The distance to the site's neighbours, change in volume per atom and substitution energy of 7 point defects in crystals that contain silicon, calculated at the MACE-MPA-0 level with MACE, are listed in the table.

| crystal | crystal structure | defect | mean distance to neighbours (Å) | change in volume (%) | substitution energy (eV) |
|---|---|---|---|---|---|
| TiSi | Cmmm | Nb-doped, cell of 32 atoms | 2.8027 | 1.3 | 0.39 |
| BaSi2 | P4_132 | Sn-doped, cell of 24 atoms | 2.6779 | 2.8 | 0.02 |
| W2Mo3Si3 | Ibam | Ge-doped, cell of 32 atoms | 2.5952 | 0.5 | 1.15 |
| ThTc2Si2 | I4/mmm | Ga-doped, +1.6% biaxial strain in the (001) plane, cell of 25 atoms | 2.5404 | 1.0 | 1.13 |
| CdCu2SiS4 | Pmn2_1 | Se-doped, cell of 32 atoms | 2.4736 | 1.1 | 0.31 |
| Si5Ge3C2 | R3m | In-doped, cell of 30 atoms | 2.4455 | 2.2 | −0.37 |
| Si5SnC6 | Cm | Ge-doped, cell of 36 atoms | 2.0159 | 0.8 | 1.12 |

- The upper end of the change in volume per atom range is occupied by Sn-doped BaSi2 (2.8 %) and the lower end by Ge-doped W2Mo3Si3 (0.5 %).
- In most cases, the substitution energy is lower where the change in volume per atom is larger.
- This tendency is not followed by Nb-doped TiSi and Se-doped CdCu2SiS4. Although the change in volume per atom of Nb-doped TiSi is larger (1.3 % against 1.1 %), its substitution energy of 0.39 eV is higher than the 0.31 eV of Se-doped CdCu2SiS4.

Neutral defects are considered, with energies referenced to the pure elements as the source and sink of atoms.